Calculated lattice parameter c and bulk modulus for crystals with the wurtzite structure

For 17 crystals with the wurtzite structure, the table gives the lattice parameter c and bulk modulus calculated with PBEsol in the unnamed plane-wave code.

```
crystal,c (Å),bulk modulus (GPa)
BN,4.2033,386
GaN,5.1854,189
GeC,5.2969,186
CdO,5.6560,102
InN,5.7141,136
SnC,5.8182,136
TaN,6.0529,265
AcN,6.2221,82
GaP,6.3184,85
AlP,6.3393,87
SiGe,6.4437,81
ZnSe,6.5331,65
AlAs,6.5805,72
HgS,6.7783,60
SiSn,6.9630,62
HgSe,7.0883,51
GeSn,7.0913,53
```

The table shows a tendency for a larger lattice parameter c to go along with a lower bulk modulus. Against the tendency, TaN has a larger lattice parameter c than CdO (6.0529 Å against 5.6560 Å) and still a bulk modulus that is higher, 265 GPa against 102 GPa. The comparison of AlP with AcN gives one more exception. Here AlP shows the larger lattice parameter c, 6.3393 Å against 6.2221 Å, whereas its bulk modulus of 87 GPa is higher than the value of 82 GPa for AcN. The 5 crystals that contain nitrogen have a mean bulk modulus of 212 GPa, the others one of 87 GPa.